Table of mean nearest-neighbour distance and density for crystals of space group Cm

We calculated the mean nearest-neighbour distance and density of 13 crystals of space group Cm. The method was SevenNet-l3i5. The program was SevenNet. The results are collected in the table below.

| crystal | mean nearest-neighbour distance (Å) | density (g/cm³) |
|---|---|---|
| Cd4Te3Se | 2.788 | 5.4 |
| Tl3AsSe2S | 2.657 | 6.7 |
| TaNb3P4 | 2.537 | 7.5 |
| Hf6Co3NiSi6 | 2.451 | 10.0 |
| Ga4In2As3P3 | 2.451 | 4.8 |
| AlGa2InS6 | 2.322 | 3.5 |
| Ta2Nb2CN3 | 2.198 | 11.4 |
| WMo3N2 | 2.092 | 11.3 |
| Zn2CdNiO4 | 2.026 | 5.7 |
| YGa4InN6 | 2.011 | 5.9 |
| Nb2O5 | 1.948 | 4.7 |
| Al6PN5 | 1.938 | 3.1 |
| Hf2Si3GeN8 | 1.862 | 7.0 |

Sorting the crystals by density does not sort them by mean nearest-neighbour distance. No clear link between the two appears here. Some crystals contain indium. There are 3 of them. On average, their density is 4.7 g/cm³. For the others, the average is 7.3 g/cm³.